Results for crystals that contain oxygen: effective hole mass, effective electron mass, density and band gap

This table lists the effective hole mass, effective electron mass, density and band gap of 11 crystals that contain oxygen. All values were calculated with PBE in CP2K.

| crystal | hole mass (mₑ) | electron mass (mₑ) | density (g/cm³) | band gap (eV) |
|---|---|---|---|---|
| LuYSi2O7 (C2) | 2.5 | 0.50 | 4.99 | 4.78 |
| Na2AlGaSi4O12 (C2) | 4.3 | 0.45 | 3.48 | 4.53 |
| MgSiO3 (R-3c) | 2.8 | 0.37 | 3.00 | 3.61 |
| Zr2HfTiO8 (I-42m) | 1.7 | 2.97 | 6.62 | 3.35 |
| Ba2ZrHf2TiPb2O12 (Fmmm) | 0.6 | 0.87 | 8.03 | 2.68 |
| Al2SnO5 (Pnma) | 4.5 | 0.36 | 4.33 | 2.41 |
| V2ZnCdO7 (C2) | 3.1 | 1.88 | 4.34 | 2.40 |
| TaNbAs2O8 (Pm) | 2.0 | 1.84 | 5.76 | 2.07 |
| HfGeSn2O8 (P2/m) | 1.8 | 0.22 | 7.10 | 0.98 |
| NaLiCo2O4 (R-3m) | 3.9 | 1.31 | 4.87 | 0.96 |
| GeSnO4 (P2_1/m) | 2.4 | 0.19 | 5.52 | 0.75 |

In most cases a larger effective hole mass goes with a lower density. Al2SnO5 and MgSiO3 break the pattern. Al2SnO5 has the larger effective hole mass, at 4.5 mₑ against 2.8 mₑ. Its density, 4.33 g/cm³, is higher than the 3.00 g/cm³ of MgSiO3.

The highest density belongs to Ba2ZrHf2TiPb2O12 (8.03 g/cm³). The lowest density belongs to MgSiO3 (3.00 g/cm³). Among the crystals that contain hafnium, 3 in all, the mean density is 7.25 g/cm³. Among the others it is 4.54 g/cm³. Measured band gaps are usually larger than those calculated with PBE. Calculations like these do not tell us whether all of these crystals can be made. Some exist only on paper.